I ran r2SCAN calculations in the unnamed code for 12 point defects in crystals that contain mercury, and the table gives the maximum shift of a host atom, defect formation energy, gap between filled and empty levels and outward shift of the neighbours that came out of them.

```
crystal        crystal structure                                                       defect  max. shift of a host atom (Å)  defect formation energy (eV)  gap between filled and empty levels (eV)  mean outward shift of neighbours (Å)
CdHg2Te2Se                  P3m1  Se-on-Te antisite (next to 1 Cd and 3 Hg), cell of 24 atoms                           0.16                         -0.17                                     0.000                                 -0.12
Zn3CdHg3Te7                  R3m            Hg-on-Zn antisite (site 1 of 3), cell of 42 atoms                           0.18                          0.63                                     0.290                                  0.15
HgZnTe2                   P6_3mc                          Hg-on-Zn antisite, cell of 32 atoms                           0.17                          0.70                                     0.329                                  0.13
CdHgTeS                    P-4m2                  Te vacancy (next to 4 Hg), cell of 31 atoms                           2.84                          1.15                                     0.778                                 -0.41
Zn3Hg2Se5                    R3m            Se-on-Hg antisite (site 2 of 2), cell of 30 atoms                           1.30                          1.52                                     0.877                                  0.00
CdHgS2                       R3m          S vacancy (next to 1 Cd and 3 Hg), cell of 27 atoms                           0.68                          1.81                                     1.337                                 -0.34
ZnCd2Hg3Te3S3                 Cm            Te-on-Hg antisite (site 1 of 2), cell of 36 atoms                           0.29                          1.82                                     0.160                                  0.11
ZnHg2Te3                      Cm                   Zn vacancy (site 1 of 2), cell of 23 atoms                           0.25                          2.09                                     0.000                                 -0.14
Ag2HgSiTe2Se2                 C2                          Se-on-Si antisite, cell of 32 atoms                           0.49                          2.20                                     0.528                                  0.23
Cd4HgTe4Se                  Imm2                  Te vacancy (next to 4 Cd), cell of 29 atoms                           0.85                          2.85                                     1.114                                 -0.36
Ga2HgSe4                     I-4            Se-on-Ga antisite (site 2 of 2), cell of 35 atoms                           0.33                          3.60                                     0.602                                  0.23
Zn3Hg2S5                     R3m                    S vacancy (site 3 of 5), cell of 29 atoms                           0.71                          4.13                                     0.870                                 -0.18
```

A larger gap between filled and empty levels usually goes with a larger maximum shift of a host atom here. Compare the S vacancy in CdHgS2 with the Te vacancy in CdHgTeS. Although the S vacancy in CdHgS2 has the larger gap between filled and empty levels, 1.337 eV against 0.778 eV, its maximum shift of a host atom of 0.68 Å is smaller than that of the Te vacancy in CdHgTeS, 2.84 Å. A further exception is the Hg-on-Zn antisite in HgZnTe2. Its gap between filled and empty levels is larger than that of the Te-on-Hg antisite in ZnCd2Hg3Te3S3 (0.329 eV against 0.160 eV), yet its maximum shift of a host atom is smaller (0.17 Å against 0.29 Å).